In this example we computed the minimum direct gap and surface energy of 11 films with (010) faces that contain oxygen. Every calculation used PBEsol and was run in VASP.

| crystal | crystal structure | film | minimum direct gap (eV) | surface energy (J/m²) |
|---|---|---|---|---|
| In4Te3O3(010) | Cm | 8.3 Å | 0.897 | 0.352 |
| ZrTiO4(010) | P2_1/m | 3.8 Å | 4.092 | 0.462 |
| HfTiO4(010) | P2_1/m | 7.7 Å | 3.855 | 0.557 |
| Mg3Cd2O5(010) | Immm | 6.7 Å | 1.707 | 0.754 |
| ZnCdO2(010) | Cm | 6.8 Å | 0.922 | 0.859 |
| In2CuAuO4(010) | C2/m | 8.3 Å | 0.183 | 0.959 |
| CaAl2O4(010) | P2_1/m | 3.8 Å | 3.941 | 0.973 |
| NbAlO4(010) | P2_12_12 | 9.9 Å | 2.358 | 1.252 |
| ZrHfO4(010) | Pc | 5.2 Å | 3.900 | 1.321 |
| ZrO2(010) | Pnma | 6.8 Å | 3.524 | 1.521 |
| SiGeO4(010) | Pc | 14.2 Å | 2.933 | 1.524 |

We also compared the minimum direct gap with the surface energy, but in this table the two showed no clear relation. Of all the crystals, ZrTiO4(010) had the largest minimum direct gap (4.092 eV), while In2CuAuO4(010) had the smallest (0.183 eV). We compared HfTiO4(010) and ZrHfO4(010), which had nearly the same minimum direct gap: 3.855 eV and 3.900 eV. Their surface energy came out clearly different, at 0.557 J/m² and 1.321 J/m². Among the crystals, 3 contain zirconium. Their mean minimum direct gap was 3.839 eV, while the others had a mean minimum direct gap of 2.099 eV.